**Data brief on crystals that contain selenium: band gap, Young's modulus, longitudinal speed of sound and Debye temperature**

The table lists 6 crystals that contain selenium with their band gap, Young's modulus, longitudinal speed of sound and Debye temperature. I calculated all values with PBEsol in VASP 6.6.1.

```
crystal            band gap (eV)  Young's modulus (GPa)  longitudinal speed of sound (km/s)  elastic Debye temperature (K)
CdHg4Se5 (Imm2)              0.0                  39.73                                 3.1                          151.8
Cd3HgSe2S2 (P3m1)            0.2                  43.61                                 3.6                          184.3
Zn4Te3Se (P3m1)              0.6                  63.16                                 3.9                          231.0
CaSn3Se4 (Pm-3m)             0.0                  75.11                                 4.1                          255.2
K4Li4SeS3 (I4mm)             3.0                  45.36                                 4.8                          334.5
MgSe (rock salt)             1.8                 108.95                                 5.4                          392.0
```

Where the band gap is larger, the Debye temperature is usually higher too. I note an exception in Cd3HgSe2S2 and CaSn3Se4. The band gap is 0.2 eV for Cd3HgSe2S2 and 0.0 eV for CaSn3Se4, and the Debye temperature is 184.3 K and 255.2 K, so the Debye temperature of Cd3HgSe2S2 is lower.